For 10 crystals that contain boron, the volume per atom, density and band gap were calculated with r2SCAN+D3(BJ), using VASP. The table collects the results. The mean atomic mass in the table follows from the formula alone and needs no calculation.

| crystal | structure | volume per atom (Å³) | density (g/cm³) | mean atomic mass (u) | band gap (eV) |
|---|---|---|---|---|---|
| AlB2N3 | Cmc2_1 | 7.139 | 3.513 | 15 | 5.51 |
| ScAl2B3N6 | P-6m2 | 12.576 | 2.370 | 18 | 0.00 |
| GaB5N6 | P-62m | 9.563 | 3.007 | 17 | 4.44 |
| B7SbN8 | P-6m2 | 10.529 | 3.050 | 19 | 0.00 |
| B4PN3 | P-6m2 | 10.707 | 2.253 | 15 | 0.21 |
| AlB2Sb3 | P-3m1 | 20.893 | 5.482 | 69 | 0.00 |
| AlBP2 | P-4m2 | 15.638 | 2.648 | 25 | 0.90 |
| GaB2N3 | P-6m2 | 10.912 | 3.382 | 22 | 0.00 |
| GaBAsP | R3m | 16.737 | 4.624 | 47 | 0.22 |
| AlB3SbN3 | Pmm2 | 12.761 | 3.630 | 28 | 0.00 |

In general, the volume per atom is larger where the mean atomic mass is higher, though not in every case. GaB5N6 and B4PN3 go against the tendency. With 17 u against 15 u, the mean atomic mass of GaB5N6 is higher, while its volume per atom, 9.563 Å³, is smaller than that of B4PN3, 10.707 Å³.

AlB2Sb3 has the largest volume per atom in the table, 20.893 Å³, and AlB2N3 has the smallest, at 7.139 Å³. Among the 7 crystals that contain nitrogen, the mean volume per atom is 10.598 Å³. The other crystals give a mean of 17.756 Å³.